**Results for crystals of space group P6_3mc that contain phosphorus: band gaps**

We calculated the band gaps of 14 crystals of space group P6_3mc that contain phosphorus with PBE. The runs were done in Quantum ESPRESSO 7.5. The table below collects the results. The calculations do not produce the mean atomic mass. We obtain it from the formula of each crystal.

| crystal | band gap (eV) | mean atomic mass (u) |
|---|---|---|
| GaPb3PO7 | 2.6 | 69.52 |
| CaIn2SbP | 0.0 | 84.49 |
| BaIn2SbP | 0.4 | 103.94 |
| Ga3As2P | 0.5 | 65.00 |
| Ba3AlPO7 | 3.4 | 48.49 |
| ScVSbP | 0.0 | 62.16 |
| PH4F | 5.4 | 9.00 |
| HfTiSbP | 0.0 | 94.77 |
| Al3GaP4 | 1.5 | 34.32 |
| AlGa2P3 | 1.4 | 43.23 |
| AlPO4 | 5.3 | 20.33 |
| SrIn2SbP | 0.2 | 94.00 |
| Sr3GaPO7 | 3.1 | 39.63 |
| Al3GaPN3 | 1.1 | 27.96 |

A larger band gap usually goes with a lower mean atomic mass in this set. The trend does not hold for Ba3AlPO7 and Al3GaPN3. Ba3AlPO7 has a band gap of 3.4 eV, which is larger than the 1.1 eV of Al3GaPN3. Its mean atomic mass of 48.49 u is still higher than the 27.96 u of Al3GaPN3. We separate the 5 crystals that contain antimony from the rest. Their mean band gap is 0.1 eV, against 2.7 eV for the others. The band gaps here come from PBE. Such values are usually smaller than measured ones.